**Calculated values for crystals that contain zinc, density, elastic constant C33, elastic constant C44 and elastic constant C11**

This memo covers 6 crystals that contain zinc. Their density, elastic constant C33, elastic constant C44 and elastic constant C11 come from LDA calculations run in CP2K 2026.2 and are given in the table that follows.

```
crystal            density (g/cm³)  C33 (GPa)  C44 (GPa)  C11 (GPa)
ZnSnO2 (I4mm)                  5.8        169       27.1        132
Zn2CdHgTe4 (P3m1)              6.5         94       16.0         74
ZnPbP2 (I-42d)                 6.2        109       52.4        106
ZnGeTe2 (R-3m)                 6.9         96       33.5         99
ZnSiN2 (R-3m)                  6.0        531       65.5        570
ZnPbAsP (P3m1)                 6.6        126       18.2        107
```

Of the crystals listed, ZnGeTe2 has the highest density (6.9 g/cm³) and ZnSnO2 has the lowest density (5.8 g/cm³). In most rows, a higher elastic constant C33 is paired with a lower density. Treat this as a tendency, not a rule. ZnGeTe2 and Zn2CdHgTe4 go against this tendency. The elastic constant C33 of ZnGeTe2 (96 GPa) is higher than that of Zn2CdHgTe4 (94 GPa), yet its density (6.9 g/cm³) is higher than the density of Zn2CdHgTe4 (6.5 g/cm³).